**Crystals of three elements: density of states near the Fermi level and Fermi velocity**

Values of density of states near the Fermi level and Fermi velocity for 8 crystals of three elements are given below. They were calculated with GPAW 26.7.0 at the WC level. All structures had first been relaxed using PBEsol. Mean atomic mass comes from the chemical formula, not from the calculations.

```
crystal  structure  DOS within 0.2 eV of the Fermi level (states/eV per atom)  mean Fermi velocity (×10⁵ m/s)  mean atomic mass (u)
VNi2Sn     Heusler                                                       1.18                           1.993                    72
PtMoSi        I4mm                                                       0.89                           3.822                   106
TaVN2       P4/mmm                                                       0.69                           5.065                    65
FeRu2Sn    Heusler                                                       0.64                           3.375                    94
VMn2Sn     Heusler                                                       0.63                           2.303                    70
ZrTiCu        I4mm                                                       0.60                           3.498                    68
Fe2CoGe      F-43m                                                       0.46                           3.904                    61
NaInO       P4/mmm                                                       0.23                           5.490                    51
```

Crystals with a higher mean atomic mass mostly have a lower Fermi velocity. An exception: PtMoSi has a higher mean atomic mass than VMn2Sn (106 u against 70 u), yet its Fermi velocity of 3.822 ×10⁵ m/s is higher than the 2.303 ×10⁵ m/s of VMn2Sn. Mean Fermi velocity: 2.557 ×10⁵ m/s for the 3 crystals that contain tin, 4.356 ×10⁵ m/s for the rest.